Band gap and mean nearest-neighbour distance across sheets that contain scandium

The table below lists band gap and mean nearest-neighbour distance for 10 sheets that contain scandium. These are calculated values, obtained with LDA using GPAW.

| crystal | band gap (eV) | mean nearest-neighbour distance (Å) |
|---|---|---|
| ScGeBiTe4 | 0.86 | 2.9016 |
| ScSnBiSe4 | 0.85 | 2.7725 |
| ScSnSbTe4 | 0.53 | 2.9395 |
| ScBiTeSeS | 0.49 | 2.7140 |
| Sc2Te2Se | 0.46 | 2.7324 |
| Sc2GeSe4 | 0.00 | 2.5895 |
| Sc2GeTe4 | 0.00 | 2.7965 |
| Sc2GeTe2Se2 | 0.00 | 2.6715 |
| Sc2ZnS4 | 0.00 | 2.3643 |
| Sc2GeS4 | 0.00 | 2.4652 |

Crystals with a larger band gap tend to have a larger mean nearest-neighbour distance as well, though this is a tendency rather than a strict rule. An example that does not fit is ScBiTeSeS against Sc2GeTe4: 0.49 eV against 0.00 eV in band gap, but 2.7140 Å against 2.7965 Å in mean nearest-neighbour distance, so the mean nearest-neighbour distance of ScBiTeSeS is smaller. Averaged over the 3 entries that contain bismuth, the band gap is 0.73 eV, compared with 0.14 eV for the remaining ones.